# Calculated values of ionisation energy, minimum direct gap and electron affinity for films that contain cadmium

Listed below are the ionisation energy, minimum direct gap and electron affinity of 11 films that contain cadmium, as calculated with HSE06 in VASP 6.6.1. Prior to these calculations, the structures were relaxed with r2SCAN.

```
crystal           crystal structure    film  ionisation energy (eV)  minimum direct gap (eV)  electron affinity (eV)
CdS(11-20)                 wurtzite  10.3 Å                     6.7                    2.761                   3.928
NaCdSb(010)                    Pnma  11.8 Å                     4.2                    0.770                   3.476
CdO(001)                  rock salt   7.1 Å                     5.7                    2.429                   4.603
MgZn2CdS4(010)                   Cm   3.9 Å                     7.0                    4.074                   2.964
V2CdO6(010)                    C2/m   3.6 Å                     8.4                    4.142                   4.230
CdSe(10-10)                wurtzite   7.6 Å                     6.3                    2.212                   4.051
Cd3Se2S(001)                   Immm  11.8 Å                     5.5                    0.551                   4.944
MgCd3O4(010)                   Amm2  12.9 Å                     6.3                    1.685                   4.613
Mg2Cd3Te5(11-20)                R3m   6.9 Å                     5.9                    2.584                   3.360
Zn2CdHg3Te6(010)                 Cm  20.1 Å                     5.4                    1.288                   4.136
HgCdTe2(110)                 Pmc2_1   8.0 Å                     5.6                    1.685                   3.890
```

A broad positive relation between minimum direct gap and ionisation energy is seen: the crystals with a larger minimum direct gap mostly show a higher ionisation energy. The tendency does not hold for CdO(001) and MgCd3O4(010). With a minimum direct gap of 2.429 eV, CdO(001) exceeds MgCd3O4(010) (1.685 eV), but its ionisation energy, 5.7 eV, is lower than that of MgCd3O4(010), 6.3 eV. The largest minimum direct gap in the table is found for V2CdO6(010) (4.142 eV), and the smallest minimum direct gap for Cd3Se2S(001) (0.551 eV).